Calculated values of the lattice parameter b and lattice parameter c are given below for 6 crystals of space group P2/m that contain tin. They were obtained with rev-vdW-DF2, using CP2K. Unlike the other quantities, the mean atomic mass follows from the formula and is not a calculated result.

| crystal | mean atomic mass (u) | b (Å) | c (Å) |
|---|---|---|---|
| InAgAu2Sn4 | 136 | 4.4952 | 8.09 |
| WSnTe4 | 135 | 3.7962 | 7.67 |
| WSnSe4 | 103 | 3.6277 | 6.98 |
| WSnS4 | 72 | 3.4842 | 6.67 |
| NbSnS4 | 57 | 3.5795 | 6.55 |
| TiSnS4 | 49 | 3.5669 | 6.34 |

At one end of the range lies InAgAu2Sn4, with a lattice parameter b of 4.4952 Å, and at the other end lies WSnS4, with a lattice parameter b of 3.4842 Å. Crystals with a larger lattice parameter b tend to have a larger lattice parameter c as well. The tendency does not hold for NbSnS4 and WSnS4. Here NbSnS4 has the larger lattice parameter b (3.5795 Å, against 3.4842 Å for WSnS4), but its lattice parameter c, 6.55 Å, is smaller than the 6.67 Å found for WSnS4. In the series WSnS4 3.4842 Å, WSnSe4 3.6277 Å, WSnTe4 3.7962 Å, in which a single element is replaced by the next one down its group, the lattice parameter b rises at each step. Averaged over the 3 crystals that contain sulfur, the lattice parameter b amounts to 3.5435 Å. For the rest of the table the corresponding mean is 3.9730 Å.